Lattice parameter c and band gap for a set of crystals of space group P1 that contain chlorine

For this exercise we took 6 crystals of space group P1 that contain chlorine and calculated their lattice parameter c and band gap with PBEsol, using VASP. The results are in the table.

| crystal | c (Å) | band gap (eV) |
|---|---|---|
| La2B4BrClO8 | 8.2303 | 4.139 |
| Cd4AsPCl2 | 8.3963 | 0.289 |
| K2H4BrCl5O2 | 9.3814 | 2.481 |
| Rb2Au2ICl5 | 7.8864 | 0.394 |
| Mg3ZnCl8 | 8.2304 | 4.832 |
| MgZn3Cl8 | 7.9402 | 4.265 |

In this set of crystals, the band gap told us little about the lattice parameter c. We saw no clear pattern between them. The lattice parameter c was largest for K2H4BrCl5O2 at 9.3814 Å and smallest for Rb2Au2ICl5 at 7.8864 Å.